Density, band gap and volume per atom for crystals that contain cadmium

Calculated values of density, band gap and volume per atom for 13 crystals that contain cadmium follow. Method: r2SCAN. Program: the unnamed code. The formula, not the calculation, gives the mean atomic mass.

\begin{tabular}{lrrrr}
\hline
crystal & mean atomic mass (u) & density (g/cm³) & band gap (eV) & volume per atom (Å³) \\
\hline
ZnCd3Te4 (P-43m) & 114.13 & 5.661 & 1.3 & 33.48 \\
ZnCdTe2 (Cm) & 108.25 & 5.663 & 1.4 & 31.74 \\
CdPbTe2 (P4/mmm) & 143.70 & 7.573 & 0.0 & 31.51 \\
MnCdTeSe (Cm) & 93.48 & 5.160 & 0.9 & 30.08 \\
SrCaCd4Sb4 (C2/m) & 106.44 & 5.911 & 0.4 & 29.90 \\
Cd2HgS3 (Imm2) & 86.93 & 5.640 & 0.9 & 25.60 \\
BaSrCd4P4 (C2/m) & 79.85 & 5.323 & 1.2 & 24.91 \\
ZnCd3SeS3 (R3m) & 72.22 & 4.873 & 1.5 & 24.61 \\
AlGa3Cd4As4S4 (R3m) & 69.61 & 4.836 & 1.2 & 23.90 \\
Cd3Ni2AgPtSn3 (Pm) & 111.37 & 9.609 & 0.0 & 19.25 \\
CdPbO2 (P4/mmm) & 87.90 & 9.434 & 0.0 & 15.47 \\
Ce2CdSnO6 (R3) & 60.74 & 6.718 & 0.7 & 15.01 \\
Nb2ZnCdO7 (Imma) & 43.24 & 5.822 & 2.3 & 12.33 \\
\hline
\end{tabular}

Cd3Ni2AgPtSn3 has the highest density in the table (9.609 g/cm³), AlGa3Cd4As4S4 the lowest density (4.836 g/cm³). Crystals with a larger band gap mostly have a lower density. Nb2ZnCdO7 and MnCdTeSe run against the tendency. Nb2ZnCdO7 has the larger band gap, 2.3 eV against 0.9 eV, yet the higher density, 5.822 g/cm³ against 5.160 g/cm³.